The table below lists the substitution energy, change in volume per atom and distance to the site's neighbours of 15 aluminium-doped crystals, all calculated with PBEsol in VASP 6.6.1.

```
crystal      crystal structure                                                                defect  substitution energy (eV)  change in volume (%)  mean distance to neighbours (Å)
ZnCdO2                   P-4m2                                            Al-doped, cell of 32 atoms                    -4.638                -2.503                             1.81
Cu2HgSnS4                I-42m                                            Al-doped, cell of 32 atoms                    -1.490                -1.976                             2.28
Pt3Pb               Cu3Au type                                            Al-doped, cell of 32 atoms                    -2.492                -1.605                             2.77
AuPd2Sn2                  P3m1                                            Al-doped, cell of 30 atoms                    -0.673                -1.472                             2.60
NaMnCl3                    R-3                                            Al-doped, cell of 30 atoms                     0.113                -0.984                             2.37
MgCu4Sn                  F-43m                                            Al-doped, cell of 24 atoms                     0.530                -0.668                             2.90
HgCdSe2                   P3m1                                            Al-doped, cell of 36 atoms                    -0.169                -0.424                             2.45
GaIn3As4                   R3m                                            Al-doped, cell of 32 atoms                    -0.255                -0.012                             2.52
Ga4In2As5P                Pmm2                                            Al-doped, cell of 24 atoms                    -0.277                 0.040                             2.44
MgZnO2                    P3m1  Al-doped, −1.5% biaxial strain in the (0001) plane, cell of 36 atoms                    -0.154                 0.159                             1.80
Pt2Si                   I4/mmm                                            Al-doped, cell of 24 atoms                    -0.295                 0.267                             2.50
Zn7Mo                    Fm-3m                                            Al-doped, cell of 32 atoms                     0.060                 0.440                             2.74
WMoSi4                  P2_1/m                                            Al-doped, cell of 24 atoms                     0.343                 0.660                             2.63
Zn3Hg2Te3S2                R3m                                            Al-doped, cell of 30 atoms                     0.674                 1.121                             2.63
ZnS                        R3m                                            Al-doped, cell of 30 atoms                     1.139                 1.123                             2.29
```

Crystals with a higher substitution energy tend to have a larger change in volume per atom as well, though the trend is not strict. One pair that goes against the trend is Al-doped NaMnCl3 and Al-doped Pt2Si. The substitution energy is 0.113 eV for Al-doped NaMnCl3 and -0.295 eV for Al-doped Pt2Si, while the change in volume per atom is -0.984 % and 0.267 %, so the change in volume per atom of Al-doped NaMnCl3 is smaller despite its higher substitution energy. Al-doped MgCu4Sn versus Al-doped MgZnO2 breaks the pattern too. Although Al-doped MgCu4Sn is the one with the higher substitution energy (0.530 eV, where Al-doped MgZnO2 has -0.154 eV), its change in volume per atom is smaller, with -0.668 % for Al-doped MgCu4Sn compared with 0.159 % for Al-doped MgZnO2.